For 7 films that contain fluorine I calculated the minimum direct gap and ionisation energy with PBEsol+D3, using SIESTA. The results are in the table.

\begin{tabular}{lrrrr}
\hline
crystal & crystal structure & film & minimum direct gap (eV) & ionisation energy (eV) \\
\hline
Li4NF(001) & I4\_1/a & 7.4 Å & 1.3 & 2.07 \\
Sn2IF3(110) & Cmcm & 4.1 Å & 3.1 & 5.69 \\
ZnF2(110) & rutile & 13.6 Å & 3.4 & 8.16 \\
CaCdF4(100) & Pmmn & 5.8 Å & 3.8 & 6.56 \\
BaIF(100) & P4/nmm & 11.5 Å & 4.1 & 4.91 \\
NaAsF6(001) & Fm-3m & 12.1 Å & 4.6 & 9.50 \\
MgF2(100) & rutile & 9.4 Å & 6.5 & 9.23 \\
\hline
\end{tabular}

Of all entries, NaAsF6(001) comes out with the highest ionisation energy (9.50 eV). The lowest ionisation energy is that of Li4NF(001), at 2.07 eV. On the whole, the ionisation energy is higher where the minimum direct gap is larger. BaIF(100) and ZnF2(110) go against this. BaIF(100) has the larger minimum direct gap of the two, 4.1 eV compared with 3.4 eV, but its ionisation energy, 4.91 eV, is lower than the 8.16 eV of ZnF2(110).